## The band gap and ionisation energy of films with (11-20) faces

Using CP2K 2026.2 and optB88-vdW, I worked out the band gap and ionisation energy of 9 films with (11-20) faces. The results are gathered in the table. Before these calculations, I had relaxed the crystal structures with PBE.

| crystal | crystal structure | film | band gap (eV) | ionisation energy (eV) |
|---|---|---|---|---|
| NaYS2(11-20) | R-3m | 4.0 Å | 3.0 | 5.920 |
| SiGe3(11-20) | P3m1 | 6.0 Å, H-capped | 2.0 | 5.281 |
| Al3Ga2SbAs4(11-20) | R3m | 4.1 Å | 1.7 | 5.517 |
| AlGa4As5(11-20) | R3m | 4.1 Å | 1.6 | 5.287 |
| B2PN(11-20) | P3m1 | 7.2 Å | 1.2 | 5.168 |
| AlGaIn2N4(11-20) | P3m1 | 8.4 Å | 0.7 | 5.593 |
| TiSiC2(11-20) | P6_3mc | 6.4 Å | 0.7 | 4.417 |
| Sc3InN4(11-20) | R-3m | 8.1 Å | 0.5 | 4.055 |
| HfAlN2F(11-20) | P-6m2 | 8.3 Å | 0.4 | 4.184 |

Crystals with a higher ionisation energy mostly turn out to have a larger band gap as well. AlGaIn2N4(11-20) and SiGe3(11-20) break the pattern. With 5.593 eV, AlGaIn2N4(11-20) has the higher ionisation energy (against 5.281 eV for SiGe3(11-20)), while its band gap of 0.7 eV is smaller than the 2.0 eV of SiGe3(11-20). NaYS2(11-20) has the highest ionisation energy here (5.920 eV), while Sc3InN4(11-20) sits at the other end with 4.055 eV. Splitting the table in two, I get a mean ionisation energy of 5.466 eV for the 3 crystals that contain gallium and of 4.838 eV for the rest.